Maximum atomic spin moments, computed for crystals of space group R-3m

Below you'll find the maximum atomic spin moments of 9 crystals of space group R-3m. Everything was calculated in VASP at the rSCAN level. The geometries come from an earlier relaxation with PBEsol. The mean atomic mass is fixed by the formula alone and isn't an output of the calculations.

```json
[
  {"crystal": "NaVO2", "max. spin moment of an atom (μB)": 1.844, "mean atomic mass (u)": 26},
  {"crystal": "TiCrN2", "max. spin moment of an atom (μB)": 2.503, "mean atomic mass (u)": 32},
  {"crystal": "NiO", "max. spin moment of an atom (μB)": 1.535, "mean atomic mass (u)": 37},
  {"crystal": "Fe5Co4Ni", "max. spin moment of an atom (μB)": 2.980, "mean atomic mass (u)": 57},
  {"crystal": "CoCu5", "max. spin moment of an atom (μB)": 1.926, "mean atomic mass (u)": 63},
  {"crystal": "TaCrC2", "max. spin moment of an atom (μB)": 2.332, "mean atomic mass (u)": 64},
  {"crystal": "Co3Ru", "max. spin moment of an atom (μB)": 1.913, "mean atomic mass (u)": 69},
  {"crystal": "CoCu2Ag", "max. spin moment of an atom (μB)": 1.917, "mean atomic mass (u)": 73},
  {"crystal": "CoIr", "max. spin moment of an atom (μB)": 1.875, "mean atomic mass (u)": 126}
]
```

If you try to line up maximum atomic spin moment against mean atomic mass here, no pattern really shows up. The maximum atomic spin moment of NaVO2 is 1.844 μB, that of CoIr is 1.875 μB, so hardly any difference. Their mean atomic mass, though, is 26 u versus 126 u.